Computed electron affinity, band gap and ionisation energy in films with (100) faces that contain oxygen

Using CP2K 2026.2 with PBEsol, I calculated the electron affinity, band gap and ionisation energy of 10 films with (100) faces that contain oxygen, as listed below. All structures had been relaxed with PBE first, and the calculations here were done on those.

| crystal | crystal structure | film | electron affinity (eV) | band gap (eV) | ionisation energy (eV) |
|---|---|---|---|---|---|
| LaCuSeO(100) | P4/nmm | 4.1 Å | 2.910 | 1.16 | 4.07 |
| MgSiO3(100) | C2/m | 12.6 Å | 3.387 | 4.34 | 7.73 |
| ZrO2(100) | Pca2_1 | 10.6 Å | 3.551 | 3.67 | 7.22 |
| HfTiO4(100) | C2/m | 15.4 Å | 3.913 | 2.23 | 6.14 |
| Sr2TiSnO6(100) | I4/m | 8.5 Å | 3.966 | 2.31 | 6.28 |
| YNbO4(100) | P2_1 | 5.2 Å | 4.135 | 2.79 | 6.93 |
| MgCu2O3(100) | Pmmn | 8.1 Å | 4.511 | 0.15 | 4.66 |
| PbSbClO2(100) | Cmcm | 8.5 Å | 4.619 | 1.33 | 5.95 |
| SiO2(100) | P2_1 | 13.1 Å | 5.031 | 1.49 | 6.52 |
| TaVO5(100) | Pmn2_1 | 7.5 Å | 5.069 | 1.95 | 7.02 |

MgSiO3(100) had the largest band gap in the table (4.34 eV), and MgCu2O3(100) had the smallest band gap (0.15 eV). There was a general tendency for a larger band gap to go with a higher ionisation energy. One exception was HfTiO4(100): its band gap was larger than that of SiO2(100) (2.23 eV against 1.49 eV), yet its ionisation energy was lower (6.14 eV against 6.52 eV).